Crystals that contain aluminium: mean nearest-neighbour distance and minimum direct gap

We calculated the mean nearest-neighbour distance and minimum direct gap for 15 crystals that contain aluminium using rev-vdW-DF2 in VASP, and the results are gathered in the table. Unlike the other columns, the mean atomic mass comes from the formula alone and needs no calculation.

\begin{tabular}{lrrrr}
\hline
crystal & structure & mean nearest-neighbour distance (Å) & minimum direct gap (eV) & mean atomic mass (u) \\
\hline
AlIn7Te8 & Cm & 2.7960 & 0.3 & 115.72 \\
AlGe2BiS5 & P3m1 & 2.6076 & 0.7 & 60.17 \\
AlGa5As6 & P3m1 & 2.4723 & 0.3 & 68.76 \\
GaAlP2 & P3m1 & 2.3717 & 1.5 & 39.66 \\
AlCl3 & C2/m & 2.3327 & 5.1 & 33.33 \\
GaAlN2 & R3m & 1.9114 & 2.6 & 31.18 \\
AlGa2BN4 & P3m1 & 1.7800 & 2.5 & 29.16 \\
AlB3P2N2 & P-6m2 & 1.7669 & 0.7 & 18.67 \\
AlInBN3 & Cmcm & 1.6882 & 1.2 & 32.44 \\
AlGaB2N4 & Pmm2 & 1.6846 & 2.8 & 21.79 \\
AlBAsN & Amm2 & 1.6747 & 2.2 & 31.68 \\
AlGaBN3 & Cmcm & 1.6589 & 2.4 & 24.92 \\
AlB2N3 & P6\_3/mcm & 1.5197 & 3.0 & 15.10 \\
AlB3N4 & Imm2 & 1.5021 & 2.8 & 14.43 \\
AlB5N6 & P-62m & 1.4896 & 3.8 & 13.76 \\
\hline
\end{tabular}

As a rough rule in this set, the higher the mean atomic mass, the larger the mean nearest-neighbour distance, with some pairs breaking the pattern. AlBAsN runs against this trend. Its mean atomic mass is higher than that of AlB3P2N2 (31.68 u against 18.67 u), yet its mean nearest-neighbour distance is smaller (1.6747 Å against 1.7669 Å). The mean nearest-neighbour distance spans a range from 1.4896 Å for AlB5N6 up to 2.7960 Å for AlIn7Te8, which mark the smallest and largest values in the set.